Crystals that contain gallium: band gaps

This report covers 10 crystals that contain gallium. Their band gaps were obtained from PBEsol calculations carried out with Quantum ESPRESSO. Before these calculations, the structures had already been relaxed with LDA. We list the mean atomic mass as well, but it is fixed by the formula and not computed in these runs.

| crystal | structure | band gap (eV) | mean atomic mass (u) |
|---|---|---|---|
| GaInSb2 | P-4m2 | 0.000 | 107.02 |
| GaInSb2 | R3m | 0.000 | 107.02 |
| AlGaIn2Sb3As | Pmm2 | 0.000 | 95.82 |
| AlGa3Sb4 | R3m | 0.293 | 90.40 |
| AlGaIn2SbAs3 | Pmm2 | 0.238 | 84.11 |
| AlGaIn2As4 | Pmm2 | 0.361 | 78.25 |
| GaCuSe2 | P4/mmm | 0.000 | 72.80 |
| GaInB2Sb2P2 | P3m1 | 0.167 | 63.95 |
| GaBSbP | P3m1 | 0.576 | 58.32 |
| Ga4InN5 | R3m | 0.724 | 46.37 |

If you compare two crystals from the table, the one with the higher mean atomic mass usually has the smaller band gap. Compare AlGa3Sb4 with GaCuSe2. Although AlGa3Sb4 has a higher mean atomic mass (90.40 u versus 72.80 u), its band gap is larger (0.293 eV versus 0.000 eV).